Calculated Drude plasma energy, lattice parameter a and c-axis phonon-limited resistivity at 300 K for crystals of space group R32

We look at 9 crystals of space group R32 in this table. The Drude plasma energy, lattice parameter a and c-axis phonon-limited resistivity at 300 K were calculated with r2SCAN, using the unnamed code.

```
crystal  Drude plasma energy (eV)   a (Å)  c-axis phonon-limited resistivity at 300 K (μΩ cm)
InAg5                         7.2  5.0690                                                 4.5
InAu5                         7.6  5.0552                                                 9.8
TaAl5                         4.0  4.9962                                                10.4
Al5Mo                         4.2  4.8984                                                18.0
VW2N3                         6.3  4.8933                                                15.4
VMo2N3                        6.0  4.8922                                                12.9
Al5W                          4.4  4.8910                                                18.5
InPd5                         4.8  4.8376                                                12.5
InCu5                         8.0  4.5712                                                 4.1
```

The c-axis phonon-limited resistivity at 300 K and the Drude plasma energy mostly move in opposite directions here. Where the c-axis phonon-limited resistivity at 300 K is higher, the Drude plasma energy is usually lower. Compare VW2N3 with TaAl5. The c-axis phonon-limited resistivity at 300 K is 15.4 μΩ cm for VW2N3 and 10.4 μΩ cm for TaAl5. By the tendency, you would expect the opposite of what we find: the Drude plasma energy of VW2N3 is higher, 6.3 eV against 4.0 eV.